Using Quantum ESPRESSO 7.5 at the PBE level, we have calculated the density of states near the Fermi level and defect formation energy of 7 point defects in crystals that contain boron, and the table below sets them side by side.

\begin{tabular}{lrrrr}
\hline
crystal & crystal structure & defect & DOS within 0.4 eV of the Fermi level (states/eV per atom) & defect formation energy (eV) \\
\hline
Ti3Co20B6 & Fm-3m & Co interstitial, cell of 30 atoms & 1.05 & 2.3 \\
TaB2 & P6/mmm & H interstitial, +0.75\% biaxial strain in the (0001) plane, cell of 25 atoms & 0.32 & 2.5 \\
YB2 & P6/mmm & C interstitial, −1\% biaxial strain in the (0001) plane, cell of 37 atoms & 0.31 & 1.0 \\
B2TeS2 & – & B-on-Te antisite, sheet, cell of 35 atoms & 0.28 & -0.8 \\
WB2 & P6\_3/mmc & O interstitial, cell of 49 atoms & 0.27 & 2.1 \\
CrWB8 & C2/m & B vacancy (site 3 of 4), cell of 29 atoms & 0.25 & 2.8 \\
LaB6 & Pm-3m & H interstitial, cell of 29 atoms & 0.12 & 1.4 \\
\hline
\end{tabular}

In the table, the B vacancy in CrWB8 has the highest defect formation energy and the B-on-Te antisite in B2TeS2 the lowest, with values of 2.8 eV and −0.8 eV respectively. Comparing the defect formation energy with the density of states near the Fermi level, we find no clear pattern connecting the two for these crystals.

All defects are taken to be neutral, and their energies are given for atoms exchanged with the pure elements.